The table below lists the mean nearest-neighbour distance and surface energy of 10 films that contain ruthenium, calculated with PET-MAD-S 1.6 in UPET.

```
crystal          crystal structure    film  mean nearest-neighbour distance (Å)  surface energy (J/m²)
RuTe2(001)                    Pa-3  12.8 Å                                2.604                    0.9
RuSn2(100)                  I4/mcm  12.7 Å                                2.695                    1.1
Al2Ru(110)                  I4/mmm   8.9 Å                                2.546                    1.9
SrHfRu4Si4(010)               C2/m   6.2 Å                                2.474                    2.2
RuP(100)                      Pnma  11.0 Å                                2.296                    2.3
ZrRuP(010)                    Pnma   3.9 Å                                2.461                    2.3
RuSi(001)                    P2_13   9.5 Å                                2.402                    2.3
ScTaRu2(110)               Heusler   6.7 Å                                2.661                    2.6
TaRuN(100)                  P4/nmm   4.5 Å                                2.038                    3.1
RuC2(100)                     Pmmn   6.4 Å                                1.627                    3.2
```

Reading down the surface energy column, the highest value is that of RuC2(100), 3.2 J/m², and the lowest value is that of RuTe2(001), 0.9 J/m². Crystals with a larger mean nearest-neighbour distance tend to have a lower surface energy. An exception: ScTaRu2(110) has a larger mean nearest-neighbour distance than SrHfRu4Si4(010) (2.661 Å and 2.474 Å), but the surface energy of ScTaRu2(110), 2.6 J/m², is higher than that of SrHfRu4Si4(010), 2.2 J/m². Compare RuSn2(100) and ScTaRu2(110). Their mean nearest-neighbour distances are close (2.695 Å and 2.661 Å), while their surface energies are not (1.1 J/m² and 2.6 J/m²).